The numbers in this table are calculated, not measured: volume per atom, formation energy and band gap for 10 crystals that contain chlorine, from rev-vdW-DF2 runs in VASP.

```
crystal        structure  volume per atom (Å³)  formation energy (eV/atom)  band gap (eV)
ZrHfBrCl5             Cm                  26.6                      -1.850          0.000
I3ClF12               Cm                  16.7                      -1.328          1.153
Ni2PCl              P4mm                  16.3                      -0.184          0.000
MnBePCl               Cm                  19.3                      -0.380          0.290
Mn2As3P2Br2Cl         Cm                  22.1                      -0.250          0.000
RuWP2Cl2           P-6m2                  17.5                      -0.127          0.000
ZrWSb2Cl2          P-6m2                  22.7                      -0.711          0.000
FeCl3               P312                  22.6                      -0.829          0.199
BeBrCl              Ima2                  24.1                      -1.413          5.625
Cr3AlCl4O4          Amm2                  15.6                      -1.932          0.837
```

Sorting by formation energy leaves the volume per atom column without any clear trend. On average, the volume per atom is 24.3 Å³ for the 3 crystals that contain bromine and 18.7 Å³ for the others.